The following table reports calculated formation energy and mean nearest-neighbour distance for 17 crystals that contain niobium. The calculations were made with r2SCAN, and VASP was used throughout.

```
crystal     structure  formation energy (eV/atom)  mean nearest-neighbour distance (Å)
Hf3NbO8         Pm-3m                     -3.5130                                 2.17
Sc2TaNbO8          C2                     -3.4209                                 1.94
Na2TaNbO6        P4mm                     -2.8392                                 2.05
KNaNbBiO6       F-43m                     -1.9984                                 2.16
Ba2ScNbSe6      Fm-3m                     -1.6867                                 2.78
HfNbN2             Cm                     -1.6137                                 2.20
Zr2TaNbN4          Cm                     -1.6018                                 2.22
TaNb3N4        P2_1/m                     -1.1682                                 2.14
Hf5NbC6          C2/m                     -1.1189                                 2.29
Nb2CN          I4/mmm                     -0.9450                                 2.19
Nb2BAs       P6_3/mmc                     -0.8050                                 2.39
Nb3B2          P4/mbm                     -0.7169                                 2.23
Nb2SiN           Amm2                     -0.5383                                 2.28
TiNb3Al12       Im-3m                     -0.3447                                 2.79
TiNbAl12W2       Pmmm                     -0.3267                                 2.68
TaNbW4           Cmmm                     -0.0612                                 2.74
Nb2W3          I4/mmm                     -0.0468                                 2.77
```

The highest formation energy in the table belongs to Nb2W3 (-0.0468 eV/atom). The lowest is that of Hf3NbO8 (-3.5130 eV/atom). Crystals with a larger mean nearest-neighbour distance tend, on the whole, to have a higher formation energy as well. Compare Ba2ScNbSe6 and Nb3B2: the mean nearest-neighbour distance is larger for Ba2ScNbSe6 (2.78 Å against 2.23 Å), whereas the formation energy of Ba2ScNbSe6 is lower (-1.6867 eV/atom against -0.7169 eV/atom). This does not follow the tendency. Although the mean nearest-neighbour distance of Hf3NbO8 (2.17 Å) is close to that of TaNb3N4 (2.14 Å), their formation energies differ markedly: -3.5130 eV/atom against -1.1682 eV/atom. The 4 crystals that contain oxygen have a mean formation energy of -2.9429 eV/atom, while the remaining crystals have a mean of -0.8441 eV/atom.